### Films that contain tin: electron affinity, band gap, ionisation energy and surface energy relative to the bulk and H2

This table lists the electron affinity, band gap, ionisation energy and surface energy relative to the bulk and H2 of 12 films that contain tin. All values were calculated with PBEsol in VASP 6.6.1.

| crystal | crystal structure | film | electron affinity (eV) | band gap (eV) | ionisation energy (eV) | surface energy against bulk and H2 (J/m²) |
|---|---|---|---|---|---|---|
| Ge3Sn(11-20) | P3m1 | 4.2 Å, H-capped | 2.87 | 2.5 | 5.35 | 0.3 |
| SiSn(001) | Pmma | 12.1 Å, H-capped | 4.11 | 0.3 | 4.37 | 0.8 |
| Si3GeSn2(100) | Imm2 | 8.2 Å, H-capped | 3.64 | 0.8 | 4.48 | 0.3 |
| Si3Sn(010) | Fmm2 | 14.4 Å, H-capped | 3.94 | 0.4 | 4.36 | 0.3 |
| GeSn(110) | zinc blende | 10.8 Å, H-capped | 3.94 | 0.5 | 4.40 | 0.4 |
| SiGe2Sn(11-20) | R3m | 4.1 Å, H-capped | 3.13 | 1.8 | 4.95 | 0.3 |
| Si5Sn(100) | I-4m2 | 7.9 Å, H-capped | 3.71 | 0.8 | 4.46 | 0.2 |
| Si2Ge3Sn(010) | Cm | 8.1 Å, H-capped | 3.46 | 1.1 | 4.53 | 0.3 |
| SiGeSn(11-20) | P3m1 | 6.2 Å, H-capped | 3.40 | 1.3 | 4.67 | 0.3 |
| Ge5Sn(100) | I-4m2 | 6.2 Å, H-capped | 3.65 | 0.8 | 4.47 | 0.3 |
| SnC(10-10) | wurtzite | 12.3 Å, H-capped | 2.79 | 1.6 | 4.44 | -0.2 |
| Ge2Sn(11-20) | P-3m1 | 8.4 Å, H-capped | 3.75 | 0.7 | 4.48 | 0.3 |

Ge3Sn(11-20) has the highest ionisation energy in the table, at 5.35 eV. The lowest ionisation energy belongs to Si3Sn(010), at 4.36 eV. Across the table, a larger band gap tends to go with a higher ionisation energy. SnC(10-10) and Si3GeSn2(100) go against this tendency. SnC(10-10) has the larger band gap of the two (1.6 eV against 0.8 eV), yet its ionisation energy (4.44 eV) is lower than that of Si3GeSn2(100) (4.48 eV). Of the crystals in the table, 8 contain germanium. Their ionisation energy averages 4.67 eV, while the other crystals average 4.41 eV.